Here we look at 8 crystals of space group P6_3/m. Their lattice parameter a, elastic constant C11, elastic constant C13 and Debye temperature were calculated in UPET with PET-OMat-S, and the table below shows the results.

| crystal | a (Å) | C11 (GPa) | C13 (GPa) | elastic Debye temperature (K) |
|---|---|---|---|---|
| Si3As4 | 10.3173 | 69 | 36.55 | 252 |
| Si3N4 | 7.6615 | 400 | 106.27 | 925 |
| TlFe3Se3 | 9.0559 | 32 | 10.31 | 142 |
| Sr3AlN3 | 7.6352 | 94 | 42.50 | 357 |
| Sr3GaN3 | 7.6197 | 107 | 40.47 | 353 |
| Sn3N4 | 8.9421 | 148 | 64.47 | 295 |
| Si3Sb4 | 11.2255 | 45 | 29.66 | 158 |
| Si3P4 | 9.7769 | 114 | 49.41 | 440 |

As for the Debye temperature, the two ends of the range are marked by Si3N4 with 925 K and by TlFe3Se3 with 142 K. On the whole, the Debye temperature rises along with the elastic constant C13: where the elastic constant C13 is higher, the Debye temperature is usually higher too. Not every pair follows the trend. Compare Sn3N4 and Sr3AlN3: the elastic constant C13 is 64.47 GPa for Sn3N4 and 42.50 GPa for Sr3AlN3, while the Debye temperature is 295 K and 357 K, so here the Debye temperature is lower for the crystal whose elastic constant C13 is higher. The 4 crystals that contain nitrogen have a mean Debye temperature of 482 K, while the others average 248 K.